We calculated the band gaps of 16 crystals that contain fluorine with PBE, using FLEUR. The results are collected in the table. Before these calculations, all structures had already been relaxed with PBEsol. The mean atomic mass was not a result of the calculations. It follows from the formula. PBE usually gives band gaps smaller than those measured.

\begin{tabular}{lrrr}
\hline
crystal & structure & band gap (eV) & mean atomic mass (u) \\
\hline
AgBiF4 & Cmmm & 1.59 & 65.5 \\
ZnCdF4 & Cmmm & 3.08 & 42.3 \\
Ta2F & Fmmm & 0.00 & 127.0 \\
LiCuBrF & P3m1 & 0.28 & 42.3 \\
NaF & rock salt & 6.33 & 21.0 \\
Ca2Mg2OF6 & Pmmn & 4.77 & 23.5 \\
MnF2 & rutile & 2.20 & 31.0 \\
ZnCuF4 & Cmmm & 0.00 & 34.2 \\
SrHF & half-Heusler & 4.60 & 35.9 \\
BaIF & P4/nmm & 3.87 & 94.4 \\
Na3Li2F5 & R-3m & 6.96 & 17.8 \\
Y3Ge2F & P-4m2 & 0.00 & 71.8 \\
NaLi4F5 & I4/mmm & 7.97 & 14.6 \\
CdHF & half-Heusler & 2.23 & 44.1 \\
CaCdF4 & R-3m & 4.51 & 38.1 \\
BaAgTeF & P4/nmm & 1.70 & 97.9 \\
\hline
\end{tabular}

Crystals with a higher mean atomic mass mostly had a smaller band gap, though not in every case. Comparing BaIF with ZnCuF4 gave an exception. BaIF had a higher mean atomic mass, 94.4 u against 34.2 u, and still a band gap that was larger, 3.87 eV against 0.00 eV. The 3 crystals that contain sodium had a mean band gap of 7.09 eV, the others one of 2.22 eV.